### Crystals that contain sulfur: volume per atom and density

The values in the table are computed ones: the volume per atom and density of 15 crystals that contain sulfur, from PBE runs in the unnamed plane-wave code. The mean atomic mass is included for reference and is simply worked out from the formula of each crystal.

```
crystal       structure  volume per atom (Å³)  mean atomic mass (u)  density (g/cm³)
Zn5S3O2            Imm2                 16.63                 45.51            4.544
BeS              P4/mmm                 13.50                 20.54            2.526
BaAg2GeS4         I-42m                 24.25                 69.24            4.741
BeS              I4_1md                 18.75                 20.54            1.818
V3MoS8            P-6m2                 19.88                 42.10            3.517
Be6S               P31m                 11.23                 12.30            1.819
Hf3SnS4            P3m1                 25.28                 97.80            6.424
Mg2ZnS3           I-4m2                 22.10                 35.03            2.632
Ag2PdS2            Pnnm                 19.48                 77.26            6.586
K2S        antifluorite                 34.61                 36.75            1.763
BeS             P-42_1c                 15.05                 20.54            2.266
Be3CdS4           P-4m2                 16.99                 33.46            3.270
BeCd2S3              Cc                 21.37                 55.00            4.273
In2S               P6mm                 27.58                 87.23            5.252
BeCd3S4          I4/mmm                 22.88                 59.31            4.305
```

The density and the mean atomic mass broadly move together here. Where the density is higher, the mean atomic mass is mostly higher too. The tendency does not hold for BeS (P4/mmm) and K2S. The density of BeS (P4/mmm) is higher, 2.526 g/cm³ compared with 1.763 g/cm³, but its mean atomic mass, 20.54 u, is lower than that of K2S, 36.75 u. The lower density of K2S comes from the space its atoms fill. At 34.61 Å³ per atom, against 13.50 Å³ for BeS (P4/mmm), this more than offsets their greater mass.

As a rule, PBE overestimates volumes slightly, and the densities are therefore slightly underestimated.